We take 15 crystals of two elements and compare their volume per atom, minimum optical phonon frequency and maximum zone-centre phonon frequency without LO shift, calculated with EAM using LAMMPS.

```
crystal	structure	volume per atom (Å³)	min. optical phonon at Γ (cm⁻¹)	max. phonon at Γ, no LO shift (cm⁻¹)
Fe7Cu	Fm-3m	11.94	92.2	267.2
AlPt3	Cu3Au type	15.01	93.2	273.6
Ni3Pd	Imm2	12.13	97.8	289.6
CuPd2	I4/mmm	13.92	118.0	208.0
WMo2	P-3m1	15.80	158.5	254.2
Al5Cu	R-3c	15.99	76.2	303.7
Cu5W	P6_322	12.51	-36.9	263.6
CoMo15	Pm-3m	15.46	145.4	292.0
Ni2Pt	P-3m1	12.04	82.0	281.2
WMo	Cmmm	15.84	150.4	266.9
AgAu4	C2/m	16.87	59.1	145.3
W5Mo3	R32	16.61	108.3	315.9
NiCu	R-3m	11.41	120.4	286.6
Fe5Pd	P-3m1	12.48	50.2	252.0
FeCo9	Amm2	11.15	63.7	317.4
```

AgAu4 has the largest volume per atom in the table, 16.87 Å³, while FeCo9 has the smallest, 11.15 Å³. Plot maximum zone-centre phonon frequency without LO shift against volume per atom for this set and you get a scatter without an obvious trend. The 4 crystals that contain molybdenum have a mean volume per atom of 15.93 Å³. For the others it is 13.22 Å³.

A minus sign on a phonon frequency here marks an imaginary frequency. If one shows up, this form of the structure is not stable.